These are my LDA results from VASP 6.6.1 for 8 crystals that contain iron, listing the net spin moment per atom and degree of spin polarisation near the Fermi level of each. All geometries had been relaxed with PBE before I ran these calculations.

```
crystal   structure  net moment per atom (μB)  degree of spin polarisation (%)
FeBC         P6_3mc                     0.777                            21.33
FeCoB2       Pmc2_1                     0.257                            58.94
FeGe          P2_13                     0.505                            59.95
MnFe7          P2/m                     1.960                            41.97
FeCoNiPd       P4mm                     1.339                            65.27
MnCr2Fe      P4/mmm                     0.588                            41.97
Fe2CoNi      P4/mmm                     1.934                            77.21
Mn2GaFeC     P4/mmm                     0.641                            30.40
```

MnFe7 has the largest net spin moment per atom in the table at 1.960 μB, and FeCoB2 has the smallest net spin moment per atom at 0.257 μB. For these entries the net spin moment per atom and the degree of spin polarisation near the Fermi level look unrelated, at least without a clear trend one way or the other. MnFe7 and Fe2CoNi have nearly the same net spin moment per atom (1.960 μB and 1.934 μB), but their degree of spin polarisation near the Fermi level differs clearly: 41.97 % against 77.21 %.